## Mean nearest-neighbour distance and Young's modulus of crystals of space group C222 that contain germanium

Below are the mean nearest-neighbour distance and Young's modulus of 7 crystals of space group C222 that contain germanium. Each value comes from a MACE-MPA-0 calculation carried out in MACE. Calculations like these cannot confirm that every one of these crystals is obtainable, and a number of them exist only on paper.

| crystal | mean nearest-neighbour distance (Å) | Young's modulus (GPa) |
|---|---|---|
| HfNbGe2O8 | 1.992 | 120.16 |
| HfTaGe2O8 | 1.995 | 144.11 |
| ZrGe2SnO8 | 1.952 | 146.97 |
| Ti2WGe6 | 2.655 | 244.70 |
| Ti2VSi4Ge2 | 2.546 | 271.60 |
| TaNb2Ge6 | 2.698 | 281.09 |
| Ta2NbGe6 | 2.694 | 288.46 |

The largest mean nearest-neighbour distance belongs to TaNb2Ge6 (2.698 Å) and the smallest to ZrGe2SnO8 (1.952 Å). The mean nearest-neighbour distance and the Young's modulus largely go together: a larger mean nearest-neighbour distance usually comes with a higher Young's modulus. HfNbGe2O8 and ZrGe2SnO8 provide a counterexample. The mean nearest-neighbour distance of HfNbGe2O8 is larger (1.992 Å against 1.952 Å), but the Young's modulus of HfNbGe2O8 is lower (120.16 GPa against 146.97 GPa).